Results for point defects in crystals that contain vanadium: maximum atomic spin moment and maximum shift of a host atom

The table below lists the maximum atomic spin moment and maximum shift of a host atom of 13 point defects in crystals that contain vanadium. All values were calculated with PBE in the unnamed code.

```
crystal	crystal structure	defect	max. spin moment of an atom (μB)	max. shift of a host atom (Å)
V2ZnO6	C2	Zn vacancy, cell of 35 atoms	0.2	0.83
V2Si3C5	P3m1	C-on-Si antisite (site 2 of 3), cell of 40 atoms	0.2	0.37
V2MnFe	P4/mmm	V vacancy, cell of 31 atoms	0.2	0.09
VMoN2	P6_3/mmc	V vacancy, cell of 31 atoms	0.4	0.15
Ta3Nb2VN6	P3	N vacancy (next to 1 Nb, 3 Ta and 1 V), cell of 35 atoms	0.5	0.09
BiVO4	Pbcn	O vacancy (2-fold site), cell of 47 atoms	0.6	1.01
Ta2NbVN4	Cm	Ta vacancy (site 1 of 2), cell of 23 atoms	0.7	0.14
TiVP4O14	P1	V-on-P antisite (site 2 of 4), cell of 40 atoms	0.8	0.23
TiV3O8	Cm	V vacancy (11-fold site), cell of 35 atoms	0.9	0.35
VSi3C4	P3m1	C vacancy (site 2 of 4), cell of 31 atoms	1.1	0.32
V2O3	R-3c	V interstitial, cell of 41 atoms	1.1	0.34
Ca3VAs2C	P-6m2	As-on-C antisite, cell of 28 atoms	1.3	0.51
VMnO4	Pmn2_1	O vacancy (next to 2 Mn and 1 V), cell of 23 atoms	2.8	0.22
```

Sorting the crystals by maximum atomic spin moment leaves their maximum shifts of a host atom without a recognizable pattern. For the 3 crystals that contain nitrogen, the mean maximum shift of a host atom is 0.13 Å. It is 0.43 Å for all other crystals.